Listed below are 8 crystals that contain selenium with their formation energy, mean nearest-neighbour distance, Poisson's ratio and longitudinal speed of sound, as computed with r2SCAN+D3(BJ) in GPAW.

```
crystal,formation energy (eV/atom),mean nearest-neighbour distance (Å),Poisson's ratio,longitudinal speed of sound (km/s)
ZnSe (rock salt),-0.539,2.6409,0.28,4.71
CdSe (wurtzite),-0.729,2.6379,0.38,3.62
CdSe (zinc blende),-0.729,2.6384,0.38,3.64
ZnSe (zinc blende),-0.835,2.4356,0.30,4.52
CdSe (NiAs type),-0.626,2.8354,0.40,3.69
CdSe (rock salt),-0.660,2.8222,0.29,4.16
ZnSe (wurtzite),-0.831,2.4332,0.31,4.49
HgSe (zinc blende),-0.267,2.6708,0.39,2.94
```

The Poisson's ratio is highest for CdSe (NiAs type), at 0.40, and lowest for ZnSe (rock salt), at 0.28. Crystals with a higher Poisson's ratio generally have a lower longitudinal speed of sound. Contrary to this tendency, the longitudinal speed of sound of CdSe (NiAs type) (3.69 km/s) is higher than that of CdSe (wurtzite) (3.62 km/s), even though the Poisson's ratio of CdSe (NiAs type) (0.40) is higher than that of CdSe (wurtzite) (0.38). The 3 crystals in the table that contain zinc differ in mean Poisson's ratio from the others: 0.30 compared with 0.37.